**Table of surface energy and mean nearest-neighbour distance: films with (10-10) faces**

The table below lists the surface energy and mean nearest-neighbour distance of 18 films with (10-10) faces, which I calculated with SevenNet-l3i5 in SevenNet.

```
crystal          crystal structure    film  surface energy (J/m²)  mean nearest-neighbour distance (Å)
Ru(10-10)                      hcp  11.6 Å                    2.8                               2.6616
ZrHf2CN2(10-10)              P-3m1  11.2 Å                    2.6                               2.1885
Nb2CN(10-10)                 P-3m1   5.2 Å                    2.2                               2.1376
Co(10-10)                      hcp  13.0 Å                    2.0                               2.4491
NbN(10-10)               NiAs type   5.2 Å                    1.8                               2.1449
Cu5Pt(10-10)                 P-3m1   4.5 Å                    1.6                               2.4518
Pt2Ge(10-10)                 P-62m   5.9 Å                    1.1                               2.5607
TiMoN2(10-10)                P-3m1   5.0 Å                    1.1                               2.0535
CoCu3Sn4(10-10)              P-3m1   7.0 Å                    0.7                               2.5430
AlAs(10-10)               wurtzite   7.0 Å                    0.6                               2.4209
AuPdSn2(10-10)               P-3m1   7.3 Å                    0.5                               2.7378
Cu3AuSn4(10-10)              P-3m1   3.6 Å                    0.4                               2.6141
InAs(10-10)               wurtzite   7.5 Å                    0.4                               2.6299
Li5Bi(10-10)                   R32   7.6 Å                    0.3                               2.8367
InSb(10-10)               wurtzite   8.1 Å                    0.3                               2.8474
KAgBr2(10-10)                P-3m1   7.3 Å                    0.1                               2.9660
CsTlI2(10-10)                P-3m1   9.0 Å                    0.1                               3.4936
CsIBr2(10-10)                 R-3m   7.4 Å                    0.0                               2.9752
```

Ru(10-10) has the highest surface energy in the table, 2.8 J/m², and CsIBr2(10-10) has the lowest surface energy, 0.0 J/m². As a rule in this table, a larger mean nearest-neighbour distance goes together with a lower surface energy.

Ru(10-10) and AlAs(10-10) go against this. Ru(10-10) has the larger mean nearest-neighbour distance of the two, 2.6616 Å compared with 2.4209 Å, but its surface energy, 2.8 J/m², is higher than the 0.6 J/m² of AlAs(10-10). Taking only the 4 crystals that contain nitrogen, I get a mean surface energy of 1.9 J/m², against 0.8 J/m² for all other entries. For Ru(10-10) I get a mean nearest-neighbour distance of 2.6616 Å and for InAs(10-10) one of 2.6299 Å, so nearly the same. Their surface energies, 2.8 J/m² and 0.4 J/m², are clearly apart.